For 10 point defects in crystals that contain aluminium, the defect formation energy and outward shift of the neighbours given here were obtained from calculations with PET-OMat-S, performed in UPET.

```json
[
  {"crystal": "AlInCu2O4", "crystal structure": "P-3m1", "defect": "Al-on-Cu antisite, cell of 32 atoms", "defect formation energy (eV)": -0.59, "mean outward shift of neighbours (Å)": -0.133},
  {"crystal": "AlGa3Sb2As2", "crystal structure": "Pmm2", "defect": "Ga vacancy (site 2 of 4), cell of 31 atoms", "defect formation energy (eV)": 1.82, "mean outward shift of neighbours (Å)": -0.332},
  {"crystal": "Sr2AlGa3Au4", "crystal structure": "P-4m2", "defect": "Ga-on-Au antisite (site 1 of 3), cell of 30 atoms", "defect formation energy (eV)": 0.25, "mean outward shift of neighbours (Å)": -0.003},
  {"crystal": "GaAl3As4", "crystal structure": "R3m", "defect": "As vacancy (site 2 of 4), −2% biaxial strain in the (0001) plane, cell of 31 atoms", "defect formation energy (eV)": 3.45, "mean outward shift of neighbours (Å)": -0.190},
  {"crystal": "Al2GaInO6", "crystal structure": "R3", "defect": "Al vacancy (site 2 of 2), cell of 39 atoms", "defect formation energy (eV)": 11.34, "mean outward shift of neighbours (Å)": 0.211},
  {"crystal": "Al6CoRu3", "crystal structure": "P3m1", "defect": "Al vacancy (site 2 of 6), cell of 29 atoms", "defect formation energy (eV)": 3.13, "mean outward shift of neighbours (Å)": -0.061},
  {"crystal": "AlGa2As3", "crystal structure": "Imm2", "defect": "Al-on-Ga antisite, cell of 30 atoms", "defect formation energy (eV)": -0.30, "mean outward shift of neighbours (Å)": -0.009},
  {"crystal": "CeAl2", "crystal structure": "cubic Laves", "defect": "Al-on-Ce antisite, cell of 24 atoms", "defect formation energy (eV)": 0.15, "mean outward shift of neighbours (Å)": -0.019},
  {"crystal": "Al2GaIn3N6", "crystal structure": "P31m", "defect": "Ga-on-Al antisite, cell of 36 atoms", "defect formation energy (eV)": 1.72, "mean outward shift of neighbours (Å)": 0.061},
  {"crystal": "Al4GaInSb6", "crystal structure": "P3m1", "defect": "Al-on-Sb antisite (site 4 of 6), cell of 36 atoms", "defect formation energy (eV)": 1.61, "mean outward shift of neighbours (Å)": -0.121}
]
```

The defect formation energy ranges from −0.59 eV for the Al-on-Cu antisite in AlInCu2O4 to 11.34 eV for the Al vacancy in Al2GaInO6. Within this table, the outward shift of the neighbours and the defect formation energy show no clear relation to each other.

The defect energies apply to neutral defects and are referenced to atoms exchanged with the pure elements.